The volume per atom and density of 13 crystals with the bcc structure follow. They were calculated with VASP, using PBEsol+D3(BJ).

```
crystal  volume per atom (Å³)  density (g/cm³)
K                        65.2              1.0
Pb                       28.1             12.2
Zr                       20.7              7.3
Hf                       20.5             14.5
Li                       18.2              0.6
Ge                       17.4              6.9
Ta                       17.0             17.7
Nb                       16.8              9.2
Al                       15.9              2.8
Ti                       15.6              5.1
W                        15.4             19.9
Mo                       14.9             10.7
V                        12.4              6.8
```

There is no clear link between the volume per atom and the density in these data. We use one relation throughout. Density in g/cm³ is 1.6605 times the mean atomic mass in u, divided by the volume per atom in Å³. K has the largest volume per atom in the table, 65.2 Å³. V has the smallest volume per atom, 12.4 Å³. The volume per atom is almost equal for Ta (17.0 Å³) and Nb (16.8 Å³). The density is not: 17.7 g/cm³ against 9.2 g/cm³.